Listed below are the band gap and electron affinity of 12 films with (100) faces, as calculated with HSE06 in VASP 6.6.1. The geometries come from an earlier relaxation with PBEsol.

| crystal | crystal structure | film | band gap (eV) | electron affinity (eV) |
|---|---|---|---|---|
| Ga4InAs5(100) | I-4 | 13.7 Å | 1.281 | 4.0 |
| Sc2GeTe4(100) | I-4m2 | 5.8 Å | 1.315 | 3.8 |
| Si2Ge(100) | C2/m | 17.5 Å, H-capped | 1.415 | 3.5 |
| GaIn2As3(100) | Imm2 | 8.4 Å | 1.672 | 3.6 |
| Al3SbAs2(100) | Imm2 | 8.3 Å | 1.693 | 4.0 |
| GePbSeS(100) | Pmn2_1 | 4.1 Å | 1.734 | 3.4 |
| AlGa4As4P(100) | I-4m2 | 4.0 Å | 2.348 | 3.4 |
| LiAg2Br3(100) | Cmmm | 8.4 Å | 2.362 | 3.5 |
| RbAuS(100) | Cmcm | 16.5 Å | 2.856 | 2.0 |
| TiO2(100) | P4_2/mnm | 4.6 Å | 4.846 | 4.2 |
| GeO2(100) | P4_12_12 | 9.9 Å | 4.972 | 4.7 |
| ZrO2(100) | P4_2/nmc | 7.2 Å | 5.086 | 1.8 |

Knowing the band gap of a crystal here says little about its electron affinity. Of all entries, GeO2(100) has the largest electron affinity (4.7 eV) and ZrO2(100) the smallest (1.8 eV).